**Density and lattice parameter a of crystals of space group Fm-3m that contain chlorine**

The rows hold 14 crystals of space group Fm-3m that contain chlorine. Their density and lattice parameter a are calculated values, obtained with PET-MAD-S 1.6 in UPET 0.3.1. Mean atomic mass comes from the formula alone, not from the calculations.

| crystal | density (g/cm³) | mean atomic mass (u) | a (Å) |
|---|---|---|---|
| K2TiCl6 | 2.38 | 38 | 9.817 |
| Cs2NaYCl6 | 3.16 | 59 | 10.745 |
| Cs2ZrCl6 | 3.27 | 63 | 10.495 |
| Rb2TiCl6 | 2.85 | 48 | 10.015 |
| Cs2PbClF6 | 4.58 | 62 | 9.666 |
| Cs2TeCl6 | 3.43 | 67 | 10.547 |
| Cs2PbCl6 | 3.89 | 76 | 10.542 |
| K2WCl6 | 3.42 | 53 | 9.734 |
| Cs2NaScCl6 | 3.14 | 55 | 10.494 |
| Cs2YCuCl6 | 3.73 | 63 | 10.396 |
| K2PbClF6 | 3.41 | 43 | 9.466 |
| K2GaAuCl6 | 3.59 | 56 | 10.107 |
| Cs2NaSbCl6 | 3.30 | 62 | 10.783 |
| Cs2NaLaCl6 | 3.21 | 64 | 10.982 |

Where the mean atomic mass is higher, the lattice parameter a is mostly larger too. One exception is Cs2PbClF6. Its mean atomic mass is higher than that of Cs2NaScCl6, 62 u against 55 u. Yet its lattice parameter a is smaller, 9.666 Å against 10.494 Å. At the top for lattice parameter a stands Cs2NaLaCl6, with 10.982 Å. At the bottom stands K2PbClF6, with 9.466 Å.